For 9 crystals of three elements, the transverse speed of sound and minimum optical phonon frequency given below were computed with UPET at the PET-MAD-S 1.6+D3(BJ) level. Unlike the other columns, the mean atomic mass is determined by the formula alone and not by the calculations.

| crystal | structure | transverse speed of sound (km/s) | mean atomic mass (u) | min. optical phonon at Γ (cm⁻¹) |
|---|---|---|---|---|
| Al2CS | P3m1 | 5.0 | 24.5 | 152.9 |
| AlInO3 | R32 | 4.1 | 38.0 | 160.5 |
| SiGe5N8 | F-43m | 5.5 | 35.9 | 155.0 |
| Al2PN | P3m1 | 4.8 | 24.7 | 91.0 |
| In7Sb4P3 | R3m | 2.1 | 98.8 | 21.9 |
| In5As3P2 | R3m | 2.2 | 86.1 | 31.8 |
| Al4BSb5 | Imm2 | 2.8 | 72.8 | 53.8 |
| NaCdF3 | cubic perovskite | 2.4 | 38.5 | -135.1 |
| GaAlAs2 | P3m1 | 3.0 | 61.6 | 69.2 |

- Among the crystals considered, SiGe5N8 has the highest transverse speed of sound (5.5 km/s), while In7Sb4P3 has the lowest (2.1 km/s).
- A higher transverse speed of sound is, for the most part, accompanied by a lower mean atomic mass.
- A counterexample is given by SiGe5N8 and Al2CS. With a transverse speed of sound of 5.5 km/s, SiGe5N8 exceeds Al2CS (5.0 km/s) in this respect, but its mean atomic mass, 35.9 u, is higher than the 24.5 u found for Al2CS.

Imaginary phonon frequencies are listed in the table as negative values. A structure that exhibits them cannot be regarded as stable in its present form.